The density, shear modulus, elastic constant C12 and volume per atom of crystals that contain copper

The table below gives the density, shear modulus, elastic constant C12 and volume per atom of 12 crystals that contain copper. All values come from PET-OMat-S calculations carried out in UPET. Not every crystal in this set is known to be makeable, since calculations of this kind do not decide the question. Some exist only on paper.

```
crystal,structure,density (g/cm³),shear modulus (GPa),C12 (GPa),volume per atom (Å³)
MnGaCu2Te4,I-4,5.673,13,42.11,27.887
Al2CuAg,R3m,6.035,45,78.90,15.502
CoCuPt,P3m1,13.404,80,132.54,13.113
Zn2CuAuGe2,R3m,8.322,16,71.82,17.844
CoCu3,R-3m,8.974,59,119.20,11.545
Ga2Cu2Pt,R3m,10.629,25,106.32,14.424
ZnCuTeS,R3m,5.313,12,56.35,22.548
CoCu2Ru,P3m1,9.690,76,127.17,12.300
NiCu2Ag,P-3m1,9.283,46,117.21,13.132
NiCu3Pt2,P-3m1,13.460,74,130.92,13.149
PrCu3C2,P6/mmm,8.082,35,96.66,12.176
AlCoCuRu,P4mm,8.374,65,161.86,12.420
```

The density spans a range from 5.313 g/cm³ for ZnCuTeS to 13.460 g/cm³ for NiCu3Pt2. As a rule, though not without exception, the crystals with the higher density also show the higher elastic constant C12. Compare Ga2Cu2Pt with AlCoCuRu. The density of Ga2Cu2Pt is higher (10.629 g/cm³ against 8.374 g/cm³), while its elastic constant C12 is lower (106.32 GPa against 161.86 GPa). Consider Zn2CuAuGe2 and AlCoCuRu. Their density nearly coincides at 8.322 g/cm³ and 8.374 g/cm³, while the elastic constant C12 takes the distinct values 71.82 GPa and 161.86 GPa.